**A table of distance to the site's neighbours and density of states near the Fermi level for point defects in crystals that contain aluminium**

For 11 point defects in crystals that contain aluminium, the following table gives the distance to the site's neighbours and density of states near the Fermi level as calculated with PBEsol in the unnamed code.

```
crystal	crystal structure	defect	mean distance to neighbours (Å)	DOS within 0.4 eV of the Fermi level (states/eV per atom)
Al2Fe6C	P4/mmm	Mn-doped, cell of 36 atoms	1.89	0.84
Al2Cu	I4/mcm	3.12% Ni	2.85	0.35
AlPt2	Pnma	Cd-doped, cell of 24 atoms	2.76	0.39
La2Al2I	P6_3/mmc	12.5% S	3.12	0.48
NbAl6W	P4/mmm	2.08% Zn	2.78	0.40
Al8NiCuMo2	P4/mmm	Sn-doped, cell of 24 atoms	2.88	0.20
AlNi	CsCl type	3.12% Ga	2.48	0.47
NbAlCo2	Heusler	Ga-doped, cell of 32 atoms	2.57	0.51
AlAu4	R-3m	Ga-doped, cell of 35 atoms	2.82	0.31
TiV7Al4C4	Pm	7.14% Nb	2.11	0.52
Zr2AlRh4Pb	R-3m	Ta-doped, cell of 32 atoms	2.64	0.56
```

The density of states near the Fermi level ranges from 0.20 states/eV per atom for Sn-doped Al8NiCuMo2 up to 0.84 states/eV per atom for Mn-doped Al2Fe6C. If you sort the crystals by density of states near the Fermi level, the distance to the site's neighbours generally falls as you go, if not at every single step. La2Al2I with 12.5% S goes against this: its density of states near the Fermi level is higher than that of Cd-doped AlPt2 (0.48 states/eV per atom against 0.39 states/eV per atom), yet its distance to the site's neighbours is larger (3.12 Å against 2.76 Å).